This table holds the net spin moment per atom and formation energy of 18 crystals of space group Cc that contain oxygen. All values were computed in VASP 6.6.1 at the PBE+U level.

```
crystal     net moment per atom (μB)  formation energy (eV/atom)
CoAg4O3                        0.374                      -0.421
CoPt3O4                        0.360                      -0.723
CoCu5SbO6                      0.230                      -1.070
CrCuO3                         0.598                      -1.450
Cs2KFe2O4                      1.000                      -1.485
ZnCrCd3O6                      0.182                      -1.517
KCoAs3O9                       0.214                      -1.711
Li2Co3MoO8                     0.071                      -1.737
V3Ag2SnO8                      0.000                      -1.848
CaCo2Ge2O8                     0.615                      -1.987
Li2Cr3FeO8                     0.143                      -2.123
Sr2Co2O5                       0.000                      -2.193
Li2NbMn3O8                     0.000                      -2.374
Li2V3SnO8                      0.357                      -2.437
Rb2CoP2O7                      0.000                      -2.497
CaFe2SiO6                      0.000                      -2.527
Ba2VFeO5                       0.000                      -2.588
LuFeO3                         0.000                      -2.935
```

As a tendency, the crystals with the higher formation energies are also those with the larger net spin moments per atom, with some exceptions. CoCu5SbO6 and CaCo2Ge2O8 go the other way. Although the formation energy of CoCu5SbO6 is higher (-1.070 eV/atom versus -1.987 eV/atom), its net spin moment per atom of 0.230 μB is smaller than the 0.615 μB found for CaCo2Ge2O8. Li2Co3MoO8 and Li2V3SnO8 likewise do not follow the pattern. Li2Co3MoO8 has a higher formation energy than Li2V3SnO8 (-1.737 eV/atom and -2.437 eV/atom), while its net spin moment per atom is smaller, at 0.071 μB for Li2Co3MoO8 and 0.357 μB for Li2V3SnO8.